Crystals of space group C2/m: densities of states near the Fermi level

We ran WC calculations in SIESTA 5.4.2 for 12 crystals of space group C2/m. The table shows the resulting densities of states near the Fermi level. Before the calculations, the structures were relaxed with PBE. Mean atomic masses come from the formulas, not from the calculations.

| crystal | DOS within 0.2 eV of the Fermi level (states/eV per atom) | mean atomic mass (u) |
|---|---|---|
| W2MoSi6 | 0.09 | 70.24 |
| TaReSi4 | 0.20 | 79.92 |
| WP2 | 0.29 | 81.93 |
| NbW6 | 0.38 | 170.85 |
| Ti3AlN4 | 0.39 | 28.33 |
| Ga4Ni3 | 0.47 | 65.00 |
| Al4Ni3 | 0.50 | 40.57 |
| K2SiPbTe4 | 0.50 | 102.99 |
| TiNi4W | 0.63 | 77.75 |
| Fe3Ni2 | 0.83 | 56.98 |
| Ni3Ru4 | 1.13 | 82.91 |
| Pd3Pt2 | 2.01 | 141.88 |

Of all crystals here, Pd3Pt2 has the highest density of states near the Fermi level (2.01 states/eV per atom) and W2MoSi6 the lowest density of states near the Fermi level (0.09 states/eV per atom). Sorted by density of states near the Fermi level, the crystals show no clear pattern in mean atomic mass. The mean density of states near the Fermi level is 0.26 states/eV per atom for the 3 crystals that contain silicon and 0.74 states/eV per atom for the rest.